## Calculated defect formation energy and maximum atomic spin moment for point defects in crystals that contain oxygen

The table below gives the defect formation energy and maximum atomic spin moment of 16 point defects in crystals that contain oxygen, calculated with PBE in the unnamed plane-wave code.

| crystal | crystal structure | defect | defect formation energy (eV) | max. spin moment of an atom (μB) |
|---|---|---|---|---|
| Hf2FeCuO6 | R3 | Hf interstitial, cell of 41 atoms | -3.720 | 3.4 |
| MnIn2FeO6 | P-6m2 | O interstitial, cell of 31 atoms | -0.381 | 3.1 |
| CoO | R-3m | F interstitial, cell of 29 atoms | -0.098 | 2.3 |
| MnO | R-3m | Mn vacancy, cell of 27 atoms | -0.019 | 4.1 |
| Na2CoSnO4 | C2/m | Co vacancy, cell of 31 atoms | 0.521 | 2.6 |
| V2O3 | R-3c | V interstitial, cell of 41 atoms | 0.789 | 1.1 |
| Zn2In2CdO6 | R3m | Zn-on-In antisite (5-fold site), cell of 44 atoms | 1.119 | 0.4 |
| FeAgC2O6 | R-3 | O vacancy, cell of 29 atoms | 3.338 | 3.5 |
| TaAlN2O | Cc | N vacancy (next to 1 Al and 2 Ta), cell of 39 atoms | 4.318 | 0.1 |
| MgZnCd2S2O2 | Amm2 | Cd vacancy, cell of 31 atoms | 4.501 | 0.2 |
| HfO2 | Pca2_1 | Hf vacancy, cell of 23 atoms | 5.327 | 0.7 |
| Mg2ZnCdO4 | Cm | Zn vacancy, cell of 31 atoms | 5.538 | 0.4 |
| MgZnO2 | Cm | Mg vacancy (site 3 of 4), cell of 31 atoms | 7.893 | 0.4 |
| Zr3Hf3N4O6 | Cm | Zr vacancy (site 3 of 3), cell of 31 atoms | 12.675 | 0.9 |
| Mg2TiO4 | spinel | Ti vacancy, cell of 27 atoms | 15.599 | 0.0 |
| TaNbAl2O8 | Pnc2 | Ta vacancy, cell of 47 atoms | 17.312 | 0.8 |

In terms of defect formation energy, the Ta vacancy in TaNbAl2O8 (17.312 eV) and the Hf interstitial in Hf2FeCuO6 (-3.720 eV) mark the two ends of the range. Taken as a whole, the table suggests that a smaller maximum atomic spin moment usually accompanies a higher defect formation energy.

The Ta vacancy in TaNbAl2O8 and the N vacancy in TaAlN2O illustrate an exception: the defect formation energy of the Ta vacancy in TaNbAl2O8 (17.312 eV) is higher than that of the N vacancy in TaAlN2O (4.318 eV), but the maximum atomic spin moment of the Ta vacancy in TaNbAl2O8 (0.8 μB) is larger than that of the N vacancy in TaAlN2O (0.1 μB). Among the crystals that contain iron, 3 in all, the mean defect formation energy comes to -0.254 eV, whereas the other entries give a mean of 5.806 eV.